### Calculated density, formation energy and volume per atom of crystals of two elements

The following table holds calculated density, formation energy and volume per atom for 15 crystals of two elements. The calculations used HSE06 and were run in the unnamed plane-wave code. Mean atomic masses are given by the formula of each crystal and are not calculated results.

| crystal | structure | mean atomic mass (u) | density (g/cm³) | formation energy (eV/atom) | volume per atom (Å³) |
|---|---|---|---|---|---|
| LiNi8 | I4/mmm | 52.94 | 7.95 | -0.041 | 11.05 |
| CrP | NiAs type | 41.48 | 5.85 | -0.106 | 11.78 |
| Fe7Ni2 | P-31m | 56.48 | 7.60 | -0.048 | 12.34 |
| Cu5Pt3 | R-3m | 112.87 | 14.00 | -0.188 | 13.38 |
| Ru8W | I4/mmm | 110.27 | 13.51 | 0.120 | 13.55 |
| Ta2O5 | Cmmm | 63.13 | 7.63 | -2.937 | 13.73 |
| TaV6 | I4/mmm | 69.51 | 8.36 | 0.014 | 13.81 |
| Cu3N | ReO3 type | 51.16 | 6.11 | 0.194 | 13.90 |
| V3Mo2 | R-3m | 68.95 | 8.23 | -0.142 | 13.91 |
| VGe2 | I4/mmm | 65.40 | 7.62 | -0.132 | 14.25 |
| Al8Co | I4/mmm | 30.53 | 3.38 | -0.005 | 15.00 |
| Ta4W5 | P-3m1 | 182.56 | 18.20 | -0.113 | 16.66 |
| AlAg | P2_1/m | 67.43 | 6.56 | -0.041 | 17.07 |
| In3Rh2 | P-3m1 | 110.06 | 9.58 | -0.543 | 19.07 |
| PbSe2 | Fd-3m | 121.71 | 6.80 | -0.019 | 29.72 |

With 18.20 g/cm³, Ta4W5 has the highest density of all, while the density of Al8Co, 3.38 g/cm³, is the lowest in the table. The mean atomic mass and the density mostly rise together: crystals with a higher mean atomic mass usually show a higher density. PbSe2 and V3Mo2 go against this tendency: PbSe2 has the higher mean atomic mass of the two (121.71 u against 68.95 u), yet its density, 6.80 g/cm³, is lower than that of V3Mo2, 8.23 g/cm³. Although the atoms of PbSe2 are heavier, it is the less dense of the two because they take up more room: 29.72 Å³ per atom against 13.91 Å³ for V3Mo2. Taking the 3 crystals that contain tantalum as a group, their mean density is 11.40 g/cm³, against 8.10 g/cm³ for all others.